Lattice parameters a of crystals with the cubic Laves structure that contain cobalt

Below are CHGNet 0.3.0 values of lattice parameters a for 6 crystals with the cubic Laves structure that contain cobalt, obtained with the chgnet package. Unlike the other columns, the mean atomic mass is fixed by the formula alone.

```
crystal  mean atomic mass (u)   a (Å)
TaCo2                     100  6.7332
HfCo2                      99  6.8669
LuCo2                      98  7.0358
ZrCo2                      70  6.9066
YCo2                       69  7.1607
TiCo2                      55  6.6376
```

Here the lattice parameter a does not follow the mean atomic mass in any evident way. Replacing one element by its heavier group neighbours changes the lattice parameter a without a consistent direction: TiCo2 6.6376 Å, ZrCo2 6.9066 Å, HfCo2 6.8669 Å. Extremes of lattice parameter a: YCo2 at 7.1607 Å and TiCo2 at 6.6376 Å.